**Computed density and volume per atom for a set of crystals of space group Amm2 that contain selenium**

This table contains 12 crystals of space group Amm2 that contain selenium. For each, the density and volume per atom were calculated with PBEsol in VASP.

| crystal | density (g/cm³) | volume per atom (Å³) |
|---|---|---|
| ZrTeSe5 | 4.6 | 31.979 |
| Cu4Hg2GeSnSe8 | 6.5 | 23.542 |
| Cd4Te2SeS | 5.6 | 30.180 |
| RbNbSe3 | 5.1 | 27.122 |
| KScHf2Se6 | 5.5 | 27.723 |
| Hg4TeSeS2 | 7.8 | 28.560 |
| FeAuSe2 | 7.9 | 21.602 |
| Sn5PbSe2S4 | 6.0 | 24.912 |
| InAgSe2 | 5.7 | 27.526 |
| Mn2SeSO8 | 3.9 | 12.505 |
| Hg4Te2SeS | 7.9 | 30.804 |
| Zr2Pb2Te3Se3 | 6.3 | 31.891 |

The volume per atom is largest for ZrTeSe5, at 31.979 Å³, and smallest for Mn2SeSO8, at 12.505 Å³. Ordering the crystals by density gives no recognisable order in the volume per atom. Density is the mean atomic mass divided by the volume per atom. With the mass in u and the volume in Å³, multiplying by 1.6605 gives g/cm³. The mean volume per atom is 30.683 Å³ among the 5 crystals that contain tellurium and 23.562 Å³ among the others.